**Crystals of space group R3m that contain nitrogen, calculated mean nearest-neighbour distance, band gap and density**

The table lists 6 crystals of space group R3m that contain nitrogen with their mean nearest-neighbour distance, band gap and density, calculated with rSCAN in GPAW 26.7.0.

```json
[
  {"crystal": "AlAuN2", "mean nearest-neighbour distance (Å)": 1.954, "band gap (eV)": 0.000, "density (g/cm³)": 8.384},
  {"crystal": "InBN2", "mean nearest-neighbour distance (Å)": 1.699, "band gap (eV)": 1.209, "density (g/cm³)": 6.093},
  {"crystal": "GaAlN2", "mean nearest-neighbour distance (Å)": 1.905, "band gap (eV)": 3.228, "density (g/cm³)": 4.681},
  {"crystal": "AgNO3", "mean nearest-neighbour distance (Å)": 1.527, "band gap (eV)": 2.026, "density (g/cm³)": 4.662},
  {"crystal": "ScBN2", "mean nearest-neighbour distance (Å)": 1.697, "band gap (eV)": 2.922, "density (g/cm³)": 3.510},
  {"crystal": "AlBN2", "mean nearest-neighbour distance (Å)": 1.639, "band gap (eV)": 3.792, "density (g/cm³)": 3.340}
]
```

The mean nearest-neighbour distance of AlAuN2, 1.954 Å, is the largest mean nearest-neighbour distance in the table. At the other end stands AgNO3 with 1.527 Å. A higher density tends to go with a larger mean nearest-neighbour distance, though not in every case. Against the tendency, the mean nearest-neighbour distance of InBN2 is smaller than that of GaAlN2 (1.699 Å against 1.905 Å), although InBN2 has the higher density (6.093 g/cm³ against 4.681 g/cm³).